These are my PBEsol+D3(BJ) results from GPAW 26.7.0 for 12 crystals with the bcc structure, listing the lattice parameter a and density of each.

\begin{tabular}{lrr}
\hline
crystal & a (Å) & density (g/cm³) \\
\hline
Ta & 3.25 & 17.57 \\
Sb & 3.67 & 8.21 \\
Au & 3.23 & 19.47 \\
Bi & 3.85 & 12.20 \\
Sn & 3.67 & 7.98 \\
V & 2.92 & 6.78 \\
Li & 3.31 & 0.63 \\
Fe & 2.78 & 8.66 \\
Pb & 3.83 & 12.29 \\
Zn & 3.00 & 8.02 \\
Ti & 3.15 & 5.09 \\
Ni & 2.74 & 9.44 \\
\hline
\end{tabular}

In this set, the lattice parameter a and the density don't seem to be connected in any obvious way. I get the largest lattice parameter a for Bi, 3.85 Å, and the smallest lattice parameter a for Ni, 2.74 Å.